### Computed ionisation energy and minimum direct gap across films with (10-10) faces

Set: 10 films with (10-10) faces. Quantities: ionisation energy and minimum direct gap. Source: HSE06@PBE calculations in GPAW. Structures come from an earlier relaxation with PBE.

| crystal | crystal structure | film | ionisation energy (eV) | minimum direct gap (eV) |
|---|---|---|---|---|
| In2SbAs(10-10) | – | 8 Å, Sb at the surface | 4.5 | 0.737 |
| InAs(10-10) | – | 8 Å, As at the surface | 5.3 | 1.278 |
| SiC(10-10) | wurtzite | 21.4 Å, H-capped | 5.5 | 3.840 |
| InP(10-10) | wurtzite | 14.5 Å | 5.5 | 1.459 |
| AlN(10-10) | wurtzite | 10.8 Å | 6.5 | 3.948 |
| AlGa5N6(10-10) | P31m | 9.6 Å | 6.8 | 3.151 |
| MgZn3Cd2O6(10-10) | – | 10 Å, Cd at the surface | 7.2 | 2.610 |
| MgZn5O6(10-10) | P31m | 14.8 Å | 7.7 | 3.050 |
| LiCl(10-10) | wurtzite | 13.6 Å | 8.5 | 7.014 |
| LuF3(10-10) | P-3m1 | 6.7 Å | 11.2 | 9.708 |

In most cases, where the minimum direct gap is larger, the ionisation energy is higher. The trend fails for SiC(10-10) against MgZn3Cd2O6(10-10). Minimum direct gap: 3.840 eV and 2.610 eV. Ionisation energy: 5.5 eV and 7.2 eV. The ionisation energy of SiC(10-10) is lower despite the larger minimum direct gap.

Likewise, AlN(10-10) does not follow the tendency when set against MgZn5O6(10-10). Its minimum direct gap is 3.948 eV, while MgZn5O6(10-10) has 3.050 eV. So AlN(10-10) has the larger minimum direct gap. Its ionisation energy of 6.5 eV is still lower than the 7.7 eV of MgZn5O6(10-10). The 3 crystals that contain indium have a mean ionisation energy of 5.1 eV. The rest average 7.6 eV.